**Drude plasma energy, density of states near the Fermi level and minimum optical phonon frequency for a set of crystals of space group I4/mmm that contain aluminium**

The Drude plasma energy, density of states near the Fermi level and minimum optical phonon frequency in this table were calculated for 7 crystals of space group I4/mmm that contain aluminium with PBE. The calculations were run in VASP 6.6.1.

```
crystal  Drude plasma energy (eV)  DOS within 0.2 eV of the Fermi level (states/eV per atom)  min. optical phonon at Γ (cm⁻¹)
Al3Mo2                       4.18                                                        0.5                           135.40
Al3Ni                        7.24                                                        0.5                           120.51
Al2Co                        3.47                                                        0.5                           225.36
BaAl4                        3.83                                                        0.3                            75.18
SrAl4                        4.30                                                        0.2                            62.00
TaAl3                        1.96                                                        0.2                           156.80
NbAl3                        1.61                                                        0.1                           167.64
```

Of all entries, NbAl3 has the lowest Drude plasma energy at 1.61 eV, and Al3Ni the highest at 7.24 eV. In general, the Drude plasma energy tends to be lower where the minimum optical phonon frequency is higher, though not in every case. Not every pair follows the pattern. For Al3Mo2 and BaAl4, the minimum optical phonon frequencies are 135.40 cm⁻¹ and 75.18 cm⁻¹, so Al3Mo2 has the higher minimum optical phonon frequency, yet the Drude plasma energies are 4.18 eV and 3.83 eV, and the Drude plasma energy of Al3Mo2 is the higher one.